The band gap, electron affinity and ionisation energy of films that contain zinc

The following table gathers the band gap, electron affinity and ionisation energy of 12 films that contain zinc. All values come from calculations with HSE06@PBE, carried out in GPAW 26.7.0. Before these calculations were made, the crystal structures had been relaxed with a different method, PBEsol.

```
crystal	crystal structure	film	band gap (eV)	electron affinity (eV)	ionisation energy (eV)
Zn2Te3O8(001)	C2/c	11.5 Å	4.808	2.2	7.0
Zn4TeSe2S(11-20)	P3m1	4.0 Å	3.800	2.8	6.6
ZnSiN2(100)	Pna2_1	7.9 Å	3.457	3.1	6.6
MgZnHgTe3(11-20)	P3m1	4.5 Å	2.791	3.1	5.9
Zn2CdTe3(100)	I-4m2	8.8 Å	2.421	3.2	5.6
MgZnGe3O8(100)	–	10 Å, Zn at the surface	5.013	3.3	8.3
MgZn2Te2Se(010)	Imm2	4.3 Å	2.620	3.3	5.9
ZnCdTe2(110)	I-42d	11.1 Å	2.249	3.4	5.6
ZnSiO3(100)	C2/m	5.9 Å	4.392	3.8	8.2
MgZn3O4(010)	Cm	6.5 Å	3.562	3.8	7.4
MgZnCdO3(010)	Cm	6.6 Å	3.023	4.1	7.1
Zn2GeSn2O8(100)	C2/m	15.6 Å	3.445	5.2	8.6
```

With 3.457 eV and 3.445 eV, ZnSiN2(100) and Zn2GeSn2O8(100) hardly differ in band gap, and yet the ionisation energy of ZnSiN2(100), 6.6 eV, is clearly distinct from that of Zn2GeSn2O8(100), 8.6 eV. The table suggests that the ionisation energy generally follows the band gap: crystals whose band gap is larger mostly have an ionisation energy that is higher too. Zn2Te3O8(001) is one case that doesn't fit. Its band gap of 4.808 eV is larger than the 3.445 eV of Zn2GeSn2O8(100). Its ionisation energy of 7.0 eV is lower than the 8.6 eV of Zn2GeSn2O8(100). For the 6 crystals that contain oxygen, the mean ionisation energy is 7.8 eV, and for all the others it is 6.0 eV.